Listed here are 12 crystals of two elements with their Poisson's ratio and elastic constant C44, each obtained from a rev-vdW-DF2 calculation in CP2K 2026.2.

```
crystal	structure	Poisson's ratio	C44 (GPa)
CeO2	fluorite	0.33	44.6
SiC3	P-4m2	0.14	307.3
ScAg	CsCl type	0.34	45.6
YZn	CsCl type	0.27	43.6
ScPt	CsCl type	0.36	58.5
RuS2	Pa-3	0.21	100.5
Si3N4	I-43d	0.25	212.4
ScCu	CsCl type	0.31	50.3
GeO2	rutile	0.24	130.4
ZrZn	CsCl type	0.32	71.1
Rb2O	antifluorite	0.33	4.1
TiOs	CsCl type	0.27	125.9
```

Crystals with a higher Poisson's ratio mostly have a lower elastic constant C44, though not in every case. The trend does not hold for ScPt and YZn. Although ScPt has the higher Poisson's ratio (0.36 against 0.27), its elastic constant C44 is higher: 58.5 GPa against 43.6 GPa. Another exception concerns Si3N4 and RuS2. With 0.25 against 0.21, Si3N4 has the higher Poisson's ratio of the two, but its elastic constant C44 (212.4 GPa) is higher than that of RuS2 (100.5 GPa). Ranked by Poisson's ratio, ScPt stands at the top with 0.36 and SiC3 at the bottom with 0.14.